I calculated the band gap and effective hole mass of 6 crystals that contain bismuth with LDA, using GPAW 26.7.0, and collect the results in the table below. All calculations start from structures that I relaxed previously with r2SCAN. The mean atomic mass is given for reference and comes from the chemical formula, not from any calculation.

```
crystal     structure  band gap (eV)  hole mass (mₑ)  mean atomic mass (u)
NaTi2BiO6        P4mm            2.3           0.536                    42
Li2ScBiS4        C2/m            1.5           0.658                    50
BiPO4            Cmcm            3.6           0.729                    51
LiAgBi2I8        C2/m            0.6           1.109                   129
NbBiO4         Cmc2_1            2.1           1.451                    61
CaCdBi4O12         Pm            0.3           2.718                    66
```

The band gap ranges from 0.3 eV for CaCdBi4O12 to 3.6 eV for BiPO4. Crystals with a larger band gap tend to have a lower mean atomic mass, although the trend is not strict. I find a departure from this tendency in BiPO4 and NaTi2BiO6. The band gap is 3.6 eV for BiPO4 and 2.3 eV for NaTi2BiO6, so it is larger for BiPO4, yet the mean atomic mass of BiPO4, 51 u, is higher than the 42 u of NaTi2BiO6.